The longitudinal speed of sound, density and elastic constant C44 of crystals of space group I4_1/amd

Listed below are 13 crystals of space group I4_1/amd with their longitudinal speed of sound, density and elastic constant C44, each worked out in UPET with PET-OMAD-S.

```json
[
  {"crystal": "BaLi4N2", "longitudinal speed of sound (km/s)": 5.12, "density (g/cm³)": 3.13, "C44 (GPa)": 14},
  {"crystal": "YVS4", "longitudinal speed of sound (km/s)": 5.04, "density (g/cm³)": 3.18, "C44 (GPa)": 20},
  {"crystal": "LaVO4", "longitudinal speed of sound (km/s)": 4.70, "density (g/cm³)": 4.54, "C44 (GPa)": 20},
  {"crystal": "CaWO4", "longitudinal speed of sound (km/s)": 4.60, "density (g/cm³)": 5.34, "C44 (GPa)": 20},
  {"crystal": "SnO2", "longitudinal speed of sound (km/s)": 5.89, "density (g/cm³)": 6.08, "C44 (GPa)": 29},
  {"crystal": "YVO4", "longitudinal speed of sound (km/s)": 6.81, "density (g/cm³)": 4.30, "C44 (GPa)": 43},
  {"crystal": "LuPO4", "longitudinal speed of sound (km/s)": 5.71, "density (g/cm³)": 6.38, "C44 (GPa)": 51},
  {"crystal": "InPO4", "longitudinal speed of sound (km/s)": 6.66, "density (g/cm³)": 5.24, "C44 (GPa)": 68},
  {"crystal": "LiInO2", "longitudinal speed of sound (km/s)": 5.87, "density (g/cm³)": 5.83, "C44 (GPa)": 74},
  {"crystal": "TiNbC2", "longitudinal speed of sound (km/s)": 8.41, "density (g/cm³)": 6.53, "C44 (GPa)": 124},
  {"crystal": "MoB", "longitudinal speed of sound (km/s)": 7.70, "density (g/cm³)": 8.72, "C44 (GPa)": 184},
  {"crystal": "CrB", "longitudinal speed of sound (km/s)": 9.23, "density (g/cm³)": 6.41, "C44 (GPa)": 200},
  {"crystal": "WB", "longitudinal speed of sound (km/s)": 5.93, "density (g/cm³)": 15.71, "C44 (GPa)": 201}
]
```

The longitudinal speed of sound ranges from 4.60 km/s for CaWO4 up to 9.23 km/s for CrB. As a rule of thumb, the longitudinal speed of sound tends to be higher where the elastic constant C44 is higher. There are exceptions.

Not every crystal fits, though. LiInO2 has a higher elastic constant C44 than YVO4 (74 GPa against 43 GPa), yet a lower longitudinal speed of sound (5.87 km/s against 6.81 km/s). CrB and WB are almost twins in elastic constant C44 (200 GPa and 201 GPa) but not in longitudinal speed of sound, where they reach 9.23 km/s and 5.93 km/s. With only one element changing down its group, the longitudinal speed of sound drops steadily: CrB 9.23 km/s, MoB 7.70 km/s, WB 5.93 km/s. Taking the 3 crystals that contain boron on their own, their longitudinal speed of sound averages 7.62 km/s. For the remaining crystals the mean is 5.88 km/s.